**Properties of crystals of two elements: static permittivity and birefringence**

Calculations with PBE+D3(BJ), performed in the unnamed plane-wave code, provide the static permittivity and birefringence of the 9 crystals of two elements shown below.

| crystal | structure | static relative permittivity | birefringence, extraordinary less ordinary index |
|---|---|---|---|
| CaCl2 | R-3m | 6 | −0.073 |
| KF | rock salt | 6 | 0.000 |
| BiF5 | I4/m | 7 | 0.059 |
| AlS | P6_3mc | 8 | −0.342 |
| SnF4 | I4/mmm | 9 | −0.008 |
| BAs | zinc blende | 10 | 0.000 |
| SbI3 | R-3 | 16 | −0.335 |
| GeF4 | I4/mmm | 17 | −0.040 |
| CdCl2 | fluorite | 20 | 0.000 |

No clear relation between the birefringence and the static permittivity is apparent in this table.